# Calculated maximum zone-centre phonon frequency without LO shift, density and minimum optical phonon frequency for crystals that contain iron

We calculated maximum zone-centre phonon frequency without LO shift, density and minimum optical phonon frequency for 10 crystals that contain iron with r2SCAN, using GPAW 26.7.0. The table gives the results.

```
crystal,"max. phonon at Γ, no LO shift (cm⁻¹)",density (g/cm³),min. optical phonon at Γ (cm⁻¹)
FeCo2Ge (Heusler),253,8.78,216.35
TiFe2Sn (Heusler),279,8.55,239.89
AlFeCo2 (Heusler),364,7.31,255.03
FeSe2 (Pnnm),316,7.17,152.98
VAlFe2 (Heusler),393,6.88,252.03
FeSi (P2_13),484,6.44,228.23
SrFe2As2 (I4/mmm),322,6.39,111.21
Sr2FeH6 (Fm-3m),1657,3.87,143.24
Mg2FeH6 (Fm-3m),1993,2.85,183.56
Ca2FeH6 (Fm-3m),1753,2.76,217.08
```

In most cases, the maximum zone-centre phonon frequency without LO shift decreases as the density increases. VAlFe2 departs from this. Its density is higher than that of SrFe2As2 (6.88 g/cm³ against 6.39 g/cm³), yet its maximum zone-centre phonon frequency without LO shift is higher (393 cm⁻¹ against 322 cm⁻¹). The density is highest for FeCo2Ge, at 8.78 g/cm³, and lowest for Ca2FeH6, at 2.76 g/cm³.